## Calculated maximum gap near the Fermi level and distance to the site's neighbours of point defects in crystals that contain aluminium

Below are 13 point defects in crystals that contain aluminium with their maximum gap near the Fermi level and distance to the site's neighbours, each calculated with PBE using VASP.

```
crystal     crystal structure                      defect  max. gap near the Fermi level (eV)  mean distance to neighbours (Å)
Al2GaSb2As               Imm2  Sn-doped, cell of 30 atoms                               0.239                            2.812
Al2GaSb3                 P3m1                    12.5% Zn                               0.311                            2.654
AlGaIn2P4                 R3m                    6.25% Te                               0.541                            2.788
AlGa2B2P5                 R3m  As-doped, cell of 30 atoms                               0.585                            2.376
AlInP2                     Cm  Sn-doped, cell of 32 atoms                               1.053                            2.588
ScAlN2                   C2/m  Si-doped, cell of 24 atoms                               1.146                            2.069
AlGa2N3                  P3m1  As-doped, cell of 36 atoms                               1.531                            2.314
AlGaB4N6                 P3m1  Ge-doped, cell of 48 atoms                               1.716                            1.922
GaAlN2                  P-4m2                      25% Ge                               2.222                            1.952
LuAl2GaO6                  R3  Sn-doped, cell of 40 atoms                               2.511                            2.252
AlGaO3                   C2/m                      25% Mg                               2.967                            1.941
CsAlH4                   Pnma  Ge-doped, cell of 24 atoms                               3.114                            1.657
ScAl2BiO6                  R3  Cd-doped, cell of 40 atoms                               3.418                            2.394
```

Of all entries, Sn-doped Al2GaSb2As has the largest distance to the site's neighbours (2.812 Å) and Ge-doped CsAlH4 the smallest distance to the site's neighbours (1.657 Å). As a rule, the distance to the site's neighbours is smaller where the maximum gap near the Fermi level is larger, with some exceptions. One exception involves Cd-doped ScAl2BiO6 and Ge-doped AlGaB4N6. The maximum gap near the Fermi level of Cd-doped ScAl2BiO6 (3.418 eV) exceeds that of Ge-doped AlGaB4N6 (1.716 eV), while its distance to the site's neighbours (2.394 Å) is larger than that of Ge-doped AlGaB4N6 (1.922 Å). Averaged over the 3 crystals that contain phosphorus, the distance to the site's neighbours is 2.584 Å. The remaining crystals average 2.197 Å.